Here are the calculated density of states near the Fermi level, change in volume per atom and substitution energy for 6 point defects in crystals that contain nitrogen, obtained with PBEsol in Quantum ESPRESSO 7.5.

\begin{tabular}{lrrrrr}
\hline
crystal & crystal structure & defect & DOS within 0.4 eV of the Fermi level (states/eV per atom) & change in volume (\%) & substitution energy (eV) \\
\hline
Ta4N5 & I4/m & As-doped, cell of 36 atoms & 0.275 & 3.721 & 4.969 \\
Hf3C2N & I4/mmm & W-doped, cell of 30 atoms & 0.198 & -1.107 & 3.266 \\
ZrN & rock salt & Hf-doped, cell of 32 atoms & 0.309 & -0.201 & -0.015 \\
ScN & rock salt & Sn-doped, cell of 32 atoms & 0.074 & 0.298 & 4.865 \\
TiN & I4/mmm & Cl-doped, −1\% biaxial strain in the (001) plane, cell of 32 atoms & 0.380 & 1.879 & 4.587 \\
ZrTiN2 & R-3m & Pb-doped, cell of 28 atoms & 0.364 & 4.960 & 7.993 \\
\hline
\end{tabular}

As a tendency, a higher substitution energy goes with a larger change in volume per atom. An exception is W-doped Hf3C2N: its substitution energy is higher than that of Hf-doped ZrN (3.266 eV against −0.015 eV), yet its change in volume per atom is smaller (−1.107 % against −0.201 %). The change in volume per atom is largest for Pb-doped ZrTiN2 (4.960 %) and smallest for W-doped Hf3C2N (−1.107 %).

These are neutral defects. The reference for the exchanged atoms is the pure elements.